Results for crystals that contain titanium: densities of states near the Fermi level

The table lists the densities of states near the Fermi level of 16 crystals that contain titanium, calculated with RPBE in Elk. The geometries used here came from an earlier relaxation with PBEsol. Unlike the other columns, the mean atomic mass was fixed by the formula alone.

| crystal | DOS within 0.2 eV of the Fermi level (states/eV per atom) | mean atomic mass (u) |
|---|---|---|
| Ti3AlC (Pm-3m) | 0.57 | 36.5 |
| Ti2SnP (P6_3/mmc) | 0.79 | 61.4 |
| Ti3InC (Pm-3m) | 0.66 | 54.1 |
| TiNiWMo (F-43m) | 1.25 | 96.6 |
| Ti3TlC (Pm-3m) | 0.79 | 72.0 |
| TiMoGe4 (P4/mmm) | 0.38 | 72.4 |
| TiN (rock salt) | 0.40 | 30.9 |
| TiTaSi2 (P4/mmm) | 0.58 | 71.2 |
| TiC (P6_3/mmc) | 0.12 | 29.9 |
| TiB2 (P6/mmm) | 0.13 | 23.2 |
| TiNbMo2 (Heusler) | 1.08 | 83.2 |
| TiTaGe2 (P4/mmm) | 0.58 | 93.5 |
| ZrTi2N3 (P-3m1) | 0.37 | 38.2 |
| TiN (NiAs type) | 0.35 | 30.9 |
| TiS (NiAs type) | 0.57 | 40.0 |
| Ti2SnB (P6_3/mmc) | 0.35 | 56.3 |

The density of states near the Fermi level ranged from 0.12 states/eV per atom for TiC to 1.25 states/eV per atom for TiNiWMo. Crystals with a higher density of states near the Fermi level mostly had a higher mean atomic mass as well. Ti3InC and TiMoGe4 went against this. Ti3InC had the higher density of states near the Fermi level, 0.66 states/eV per atom against 0.38 states/eV per atom, but its mean atomic mass, 54.1 u, was lower than the 72.4 u of TiMoGe4.